### Mean nearest-neighbour distance and minimum direct gap across films that contain silicon

Below are 8 films that contain silicon with their mean nearest-neighbour distance and minimum direct gap, calculated with PBEsol using VASP.

<table>
<tr><th>crystal</th><th>crystal structure</th><th>film</th><th>mean nearest-neighbour distance (Å)</th><th>minimum direct gap (eV)</th></tr>
<tr><td>SiO2(100)</td><td>rutile</td><td>10.5 Å</td><td>1.7429</td><td>4.669</td></tr>
<tr><td>GaSiO3(11-20)</td><td>P-31m</td><td>7.0 Å</td><td>1.7544</td><td>3.217</td></tr>
<tr><td>SnSiO4(110)</td><td>C222_1</td><td>15.3 Å</td><td>1.6920</td><td>2.755</td></tr>
<tr><td>Si3F(111)</td><td>–</td><td>9 Å, H-capped, F at the surface</td><td>1.9842</td><td>1.260</td></tr>
<tr><td>SiPbC2(11-20)</td><td>R3m</td><td>10.2 Å</td><td>1.8875</td><td>0.478</td></tr>
<tr><td>Si4C(100)</td><td>I-4m2</td><td>3.5 Å</td><td>2.0278</td><td>0.441</td></tr>
<tr><td>Mg4SiGe(11-20)</td><td>R-3m</td><td>4.5 Å</td><td>2.6829</td><td>0.391</td></tr>
<tr><td>ZnSiP2(110)</td><td>I-42d</td><td>5.7 Å</td><td>2.2319</td><td>0.206</td></tr>
</table>

Where the mean nearest-neighbour distance is larger, the minimum direct gap is usually smaller. The tendency does not hold for SiO2(100) and SnSiO4(110). With 1.7429 Å, SiO2(100) has a larger mean nearest-neighbour distance than SnSiO4(110) (1.6920 Å), while its minimum direct gap, 4.669 eV, is larger than that of SnSiO4(110) (2.755 eV).